Table of formation energy, maximum zone-centre phonon frequency without LO shift and minimum optical phonon frequency for crystals of space group C2/m that contain sulfur

We calculated the formation energy, maximum zone-centre phonon frequency without LO shift and minimum optical phonon frequency of 17 crystals of space group C2/m that contain sulfur with PET-OMat-S as implemented in UPET, and the values are collected in the table.

| crystal | formation energy (eV/atom) | max. phonon at Γ, no LO shift (cm⁻¹) | min. optical phonon at Γ (cm⁻¹) |
|---|---|---|---|
| Al2NiS4 | −0.772 | 398.9 | 109 |
| LiZr2S4 | −1.590 | 355.8 | 107 |
| RbKHo2S4 | −1.876 | 267.8 | 70 |
| RbKDy2S4 | −1.878 | 266.7 | 70 |
| NaLiS2 | −0.860 | 461.6 | 69 |
| Ba5SeS4 | −2.077 | 206.9 | 58 |
| ZrAg2PbS4 | −0.693 | 283.7 | 35 |
| Pb5SeS4 | −0.553 | 205.9 | 29 |
| Pb4Te2SeS | −0.474 | 149.5 | 16 |
| Sr3Nb2S7 | −1.436 | 387.5 | −28 |
| Cd6Te3Se2S | −0.363 | 158.9 | −40 |
| Sn3Se2S | −0.429 | 190.2 | −51 |
| Pb2BiAsS6 | −0.120 | 264.0 | −69 |
| Zn6Se5S | −0.414 | 198.8 | −80 |
| Sr3Ru2S7 | −1.007 | 384.6 | −104 |
| Ge6Se5S | −0.199 | 172.5 | −114 |
| Ge3Se2S | −0.195 | 208.2 | −122 |

Of the crystals in the table, Pb2BiAsS6 had the highest formation energy (−0.120 eV/atom) and Ba5SeS4 the lowest formation energy (−2.077 eV/atom). Crystals with a higher formation energy generally had a lower minimum optical phonon frequency, although the trend was not strict. Compared with Ba5SeS4, Al2NiS4 had a higher formation energy (−0.772 eV/atom against −2.077 eV/atom) but a higher minimum optical phonon frequency (109 cm⁻¹ against 58 cm⁻¹), contrary to the trend. Another exception concerned Pb4Te2SeS and Sr3Ru2S7. The formation energy of Pb4Te2SeS, −0.474 eV/atom, was higher than the −1.007 eV/atom of Sr3Ru2S7, whereas its minimum optical phonon frequency, 16 cm⁻¹, was higher than the −104 cm⁻¹ found for Sr3Ru2S7. In the table, imaginary phonon frequencies were listed as negative numbers. Their presence showed that the structure was not stable in the form considered.